Calculated band gap and effective hole mass for crystals of space group Cm that contain sulfur

Here are 6 crystals of space group Cm that contain sulfur with their band gap and effective hole mass. The values come from rev-vdW-DF2 calculations run in VASP 6.6.1. Structural relaxation was done separately, with PBE+D3(BJ), before any of these values were calculated. The mean atomic mass column comes straight from the formula, not from the calculations.

```
crystal     band gap (eV)  hole mass (mₑ)  mean atomic mass (u)
HfSn2SeS5             0.4            0.45                 72.80
WMo3S8                0.8            0.68                 60.68
WMo2Se3S3             0.7            0.75                 78.76
Nb2Se3SBr4            0.8            1.60                 77.44
NbSeSBr2              1.0            1.63                 72.75
Nb2SeS3Br4            1.1            1.80                 68.06
```

There is a general tendency for the effective hole mass to be larger where the band gap is larger, with some exceptions. WMo3S8 and WMo2Se3S3 go against it. The band gap of WMo3S8 is larger than that of WMo2Se3S3 (0.8 eV and 0.7 eV), but the effective hole mass of WMo3S8 is smaller: 0.68 mₑ compared with 0.75 mₑ.